**Grüneisen parameter, bulk modulus and linear thermal expansion coefficient at 300 K of crystals that contain caesium**

For 14 crystals that contain caesium, the Grüneisen parameter, bulk modulus and linear thermal expansion coefficient at 300 K shown below come from calculations with PBEsol, run in VASP.

```
crystal            structure  Grüneisen parameter at 300 K  bulk modulus (GPa)  linear thermal expansion at 300 K (×10⁻⁶/K)
CsRbBr2               P4/mmm                           1.7                13.1                                         39.8
Cs2PdC2                P-3m1                           1.2                33.0                                         20.4
CsRb3Cl4               Pm-3m                           1.6                16.0                                         37.6
CsI                CsCl type                           2.2                12.8                                         50.6
CsRb2I3                P-3m1                           2.3                13.3                                         54.2
CsBiS2                  R-3m                           1.7                41.2                                         18.3
Cs2InAgBr6             Fm-3m                           1.8                28.7                                         26.0
CsCaF3      cubic perovskite                           1.3                53.9                                         16.6
CsBr               CsCl type                           2.2                15.8                                         49.9
Cs2NaInF6              Fm-3m                           1.6                38.8                                         30.5
Cs2PtC2                P-3m1                           1.4                38.2                                         20.8
CsRbPdC2                P3m1                           1.2                33.8                                         20.3
Cs2NaScF6              Fm-3m                           1.6                39.6                                         30.5
CsCl               CsCl type                           2.3                18.7                                         49.3
```

As a rule, the bulk modulus falls as the linear thermal expansion coefficient at 300 K rises in this table. Cs2NaScF6 and Cs2PdC2 go against this tendency. Cs2NaScF6 has the larger linear thermal expansion coefficient at 300 K (30.5 ×10⁻⁶/K against 20.4 ×10⁻⁶/K), yet its bulk modulus is higher than that of Cs2PdC2: 39.6 GPa compared with 33.0 GPa. Consider CsCl 18.7 GPa, CsBr 15.8 GPa, CsI 12.8 GPa. Each step replaces one element by the one below it in the periodic table, and each step lowers the bulk modulus. For bulk modulus, the 3 crystals that contain fluorine average 44.1 GPa, against 24.1 GPa for the others.